## Computed lattice thermal conductivity at 300 K and elastic constant C11: crystals of space group R-3m

PBEsol calculations in Quantum ESPRESSO 7.5 give the lattice thermal conductivity at 300 K and elastic constant C11 shown below for 7 crystals of space group R-3m.

| crystal | lattice thermal conductivity at 300 K (W/(m K)) | C11 (GPa) |
|---|---|---|
| B4C3 | 42 | 811.8 |
| GeC | 140 | 381.9 |
| NaCoO2 | 36 | 337.3 |
| CaMgO2 | 15 | 241.4 |
| NaInO2 | 10 | 222.9 |
| CuScO2 | 14 | 218.5 |
| ZnCN2 | 5 | 157.8 |

Broadly, a crystal with a higher elastic constant C11 also has a higher lattice thermal conductivity at 300 K. An exception: B4C3 has the higher elastic constant C11 (811.8 GPa against 381.9 GPa for GeC) but a lower lattice thermal conductivity at 300 K (42 W/(m K) against 140 W/(m K)). For the 4 entries that contain oxygen, the mean elastic constant C11 comes to 255.0 GPa, compared with 450.5 GPa for the rest.